# Table of maximum atomic spin moment and gap between filled and empty levels for hydrogen vacancies

Here the calculated maximum atomic spin moment and gap between filled and empty levels are shown for 7 hydrogen vacancies. The values come from HSE06@PBE calculations carried out in GPAW. The calculations start from structures that were relaxed earlier with PBE.

\begin{tabular}{lrrrr}
\hline
crystal & crystal structure & defect & max. spin moment of an atom (μB) & gap between filled and empty levels (eV) \\
\hline
CaCdH4O4 & – & H vacancy (site 2 of 2), sheet, cell of 19 atoms & 0.42 & 2.3 \\
AlH3 & Fd-3m & H vacancy, cell of 63 atoms & 0.08 & 1.2 \\
LiHO & – & H vacancy, sheet, cell of 23 atoms & 0.49 & 3.5 \\
CsLiH4SO5 & Cm & H vacancy (site 2 of 3), cell of 23 atoms & 0.16 & 1.1 \\
Y2P3H6F3 & P321 & H vacancy, cell of 41 atoms & 0.28 & 1.8 \\
CsHF2 & I4/mcm & H vacancy, cell of 31 atoms & 0.38 & 4.2 \\
ZnH2O2 & – & H vacancy, sheet, cell of 34 atoms & 0.40 & 1.8 \\
\hline
\end{tabular}

At 0.49 μB, the maximum atomic spin moment of the H vacancy in LiHO is the largest in this set, while the H vacancy in AlH3 has the smallest maximum atomic spin moment, 0.08 μB. Across most of the table, the crystals with a larger gap between filled and empty levels are also the ones with a larger maximum atomic spin moment. The H vacancy in CaCdH4O4 and the H vacancy in CsHF2 are one counterexample. The gap between filled and empty levels of the H vacancy in CsHF2 (4.2 eV) is larger than that of the H vacancy in CaCdH4O4 (2.3 eV), but the maximum atomic spin moment of the H vacancy in CsHF2 (0.38 μB) is smaller than that of the H vacancy in CaCdH4O4 (0.42 μB).